### Computed band gaps for a set of crystals of space group R3m

For 11 crystals of space group R3m, we report the band gaps as obtained from calculations with PBE, run in the unnamed plane-wave code. The mean atomic mass listed here follows from the formula and is therefore independent of the calculations.

```
crystal,mean atomic mass (u),band gap (eV)
AlN,20.5,2.5
NaF,21.0,5.5
PbF2,81.7,4.3
La2BeSe4,86.1,0.0
MgI2,92.7,2.8
GeTe,100.1,0.6
Ge2Sb2Te,103.3,0.0
Sb2As,106.1,0.0
Pt2F,136.4,0.0
PbSe,143.1,0.5
PbTe2,154.1,0.0
```

The 3 crystals that contain fluorine have a mean band gap of 3.3 eV, compared with 0.8 eV for the rest. As a rule, though not without exceptions, the crystals whose band gap is larger are those whose mean atomic mass is lower. Set against La2BeSe4, PbSe breaks the pattern: with 0.5 eV its band gap is larger than the 0.0 eV of La2BeSe4, but with 143.1 u its mean atomic mass is higher than the 86.1 u of La2BeSe4.